Computed minimum optical phonon frequency, maximum zone-centre phonon frequency without LO shift and mean nearest-neighbour distance for crystals that contain antimony

We calculated the minimum optical phonon frequency, maximum zone-centre phonon frequency without LO shift and mean nearest-neighbour distance of 8 crystals that contain antimony. The calculations used LDA and were run in CP2K 2026.2.

| crystal | structure | min. optical phonon at Γ (cm⁻¹) | max. phonon at Γ, no LO shift (cm⁻¹) | mean nearest-neighbour distance (Å) |
|---|---|---|---|---|
| BiSbTeSe2 | P2/m | 37 | 180.50 | 2.885 |
| GeSb4Se4 | P-3m1 | 28 | 200.52 | 2.808 |
| BiSb3Se6 | R3m | 24 | 206.37 | 2.837 |
| Ca2SbI | R-3m | 57 | 218.48 | 3.104 |
| AlSbTe2Se | R3m | 47 | 294.01 | 2.798 |
| In3SbP2 | P3m1 | 35 | 319.62 | 2.570 |
| AlGaInSb3 | P3m1 | 34 | 320.72 | 2.658 |
| AlGaSbN | R3m | 51 | 617.45 | 2.091 |

As a tendency, the mean nearest-neighbour distance is smaller in crystals whose maximum zone-centre phonon frequency without LO shift is higher. Ca2SbI and GeSb4Se4 break the tendency. With 218.48 cm⁻¹, Ca2SbI has a higher maximum zone-centre phonon frequency without LO shift than GeSb4Se4, which has 200.52 cm⁻¹. Yet the mean nearest-neighbour distance of Ca2SbI, 3.104 Å, is larger than that of GeSb4Se4, 2.808 Å. Ca2SbI has the largest mean nearest-neighbour distance in the table, 3.104 Å. AlGaSbN has the smallest, 2.091 Å.